Calculated surface energy and mean nearest-neighbour distance of films with (100) faces

We calculated the surface energy and mean nearest-neighbour distance of 13 films with (100) faces with MACE-MPA-0, using MACE 0.3.16, and the results are collected in the following table.

```
crystal          crystal structure    film  surface energy (J/m²)  mean nearest-neighbour distance (Å)
GaIn4Sb5(100)                 Imm2   9.1 Å                  0.390                                2.775
PdSn(100)                     Pnma   9.3 Å                  1.072                                2.711
Co4Ni(100)                    C2/m  10.6 Å                  2.491                                2.429
CoNiPdSi6(100)                Imm2   7.7 Å                  1.193                                2.336
Ca2CuCl2O2(100)             I4/mmm   9.6 Å                  0.809                                2.317
RuAsP(100)                  Pmn2_1   5.8 Å                  1.356                                2.299
Sc3Al2N5(100)                 C2/m  17.6 Å                  2.432                                2.061
SnO2(100)                   rutile   9.7 Å                  1.145                                2.058
NbVN2(100)                    Imm2   5.7 Å                  1.833                                2.004
YAlO3(100)                    Pnma  10.7 Å                  1.302                                1.958
MgZnO2(100)                 Pmn2_1   8.3 Å                  1.131                                1.947
Ti2CO2(100)                  I-4m2   6.5 Å                  0.136                                1.894
Y2Si3N4O3(100)             P-42_1m  11.4 Å                  2.227                                1.767
```

The surface energy and the mean nearest-neighbour distance appear to be unrelated in this table. Averaged over the 3 crystals that contain nitrogen, the surface energy is 2.164 J/m², and over the others 1.103 J/m².